The table below lists the ionisation energy, electron affinity and minimum direct gap of 13 films that contain silicon, all of which were calculated with PBE in GPAW 26.7.0. All calculations were done on structures that had previously been relaxed with PBEsol.

| crystal | crystal structure | film | ionisation energy (eV) | electron affinity (eV) | minimum direct gap (eV) |
|---|---|---|---|---|---|
| In2SiSnO7(010) | Cm | 13.3 Å | 6.77 | 4.83 | 1.992 |
| ZnSiO3(100) | C2/m | 11.8 Å | 6.35 | 4.79 | 1.559 |
| SiGeN2O(010) | Cc | 8.5 Å | 6.56 | 4.15 | 2.447 |
| Si2GeC(11-20) | R3m | 3.5 Å | 5.00 | 4.13 | 1.083 |
| TiSi3C4(11-20) | P3m1 | 7.8 Å | 4.83 | 4.07 | 0.795 |
| NaSi2(001) | P4_132 | 6.4 Å | 4.12 | 3.91 | 0.222 |
| Si2SeO3(0001) | – | 7 Å, Se at the surface | 6.12 | 3.58 | 2.533 |
| Mg2HgSi3N6(110) | – | 10 Å, Hg at the surface | 5.57 | 3.41 | 2.356 |
| Si2N2O(110) | – | 9 Å, N at the surface | 6.69 | 3.02 | 3.871 |
| Y2Si3N4O3(100) | P-42_1m | 11.4 Å | 4.56 | 2.89 | 1.696 |
| ZrSiC2(11-20) | P6_3mc | 8.2 Å | 3.64 | 2.72 | 0.995 |
| Si2CN4(100) | Aea2 | 5.5 Å | 6.21 | 2.69 | 3.586 |
| Si3Ge(11-20) | P3m1 | 3.9 Å, H-capped | 5.51 | 2.47 | 3.358 |

In most cases, the crystals with a higher ionisation energy are also the ones whose minimum direct gap is larger, so the two properties tend to rise together. In2SiSnO7(010) does not follow this trend, however: its ionisation energy is higher than that of Si2CN4(100) (6.77 eV against 6.21 eV), yet its minimum direct gap, 1.992 eV, is smaller than the 3.586 eV of Si2CN4(100). At 6.77 eV, the ionisation energy of In2SiSnO7(010) is the highest in the table, whereas ZrSiC2(11-20) has the lowest ionisation energy, with 3.64 eV. The mean ionisation energy of the other crystals is 4.98 eV, while the 6 that contain oxygen reach a mean of 6.17 eV. A useful comparison is between In2SiSnO7(010) and Si2N2O(110): their ionisation energy is very similar at 6.77 eV and 6.69 eV, while their minimum direct gap is clearly different at 1.992 eV and 3.871 eV.